### Crystals of space group R3: bulk modulus and volume per atom

We calculate the bulk modulus and volume per atom of 8 crystals of space group R3 with rVV10 in the unnamed plane-wave code and collect the values in the table below.

```
crystal     bulk modulus (GPa)  volume per atom (Å³)
Cr2SiGeS6                 43.5                19.590
NiIClO8                   24.9                14.191
Cd2AsPSe6                 30.4                26.047
Zn2SiGeSe6                40.5                23.090
Mg2AsPSe6                 28.8                25.025
Sn3Te5Se                  43.2                31.743
Pt3TeSe5                  53.5                22.602
Cr2SiGeTe6                31.8                28.714
```

Sorting by the bulk modulus leaves the volume per atom without any clear pattern. Nearly equal bulk moduli, 43.5 GPa for Cr2SiGeS6 and 43.2 GPa for Sn3Te5Se, come with volumes per atom that differ clearly, 19.590 Å³ and 31.743 Å³.